Listed below are the change in volume per atom and distance to the site's neighbours of 16 point defects in crystals that contain calcium. All values were calculated with r2SCAN in VASP 6.6.1.

\begin{tabular}{lrrrr}
\hline
crystal & crystal structure & defect & change in volume (\%) & mean distance to neighbours (Å) \\
\hline
Ca2Cu6P5 & I4/mmm & 10\% Te & 7.8 & 2.7679 \\
CaAu2Ge2 & I4/mmm & Sb-doped, cell of 25 atoms & 2.5 & 2.8277 \\
CaCd2C3N6 & C2/m & 5.56\% O & 1.9 & 1.2173 \\
CaAuAs & P6\_3/mmc & 25\% La & 1.9 & 3.2904 \\
CaAgGe & P-62m & 16.7\% In & 1.6 & 3.1563 \\
CaPtSi3 & I4mm & Sr-doped, cell of 25 atoms & 1.1 & 3.2767 \\
Ca2Nb2O7 & Fd-3m & Bi-doped, cell of 44 atoms & 0.6 & 2.2732 \\
CaCd2P2 & P-3m1 & Sb-doped, cell of 30 atoms & 0.2 & 2.9436 \\
CaB6 & Pm-3m & Na-doped, cell of 28 atoms & 0.1 & 3.0425 \\
Ca2Y2As2C & P-6m2 & 12.5\% Se & 0.1 & 3.0076 \\
CaHg & CsCl type & Al-doped, cell of 32 atoms & -0.1 & 3.2647 \\
CaLa2S4 & I-42d & Y-doped, cell of 28 atoms & -0.9 & 2.9446 \\
CaRh2 & cubic Laves & Mg-doped, cell of 24 atoms & -1.1 & 3.0680 \\
Ca3Ga8 & Immm & 12.5\% Zn & -1.4 & 2.4739 \\
CaB2S4 & Cccm & Sc-doped, cell of 42 atoms & -1.7 & 2.8701 \\
CaMgF4 & I4\_1md & Al-doped, cell of 24 atoms & -3.1 & 1.8414 \\
\hline
\end{tabular}

Across the table, the change in volume per atom gives no clear indication of the distance to the site's neighbours.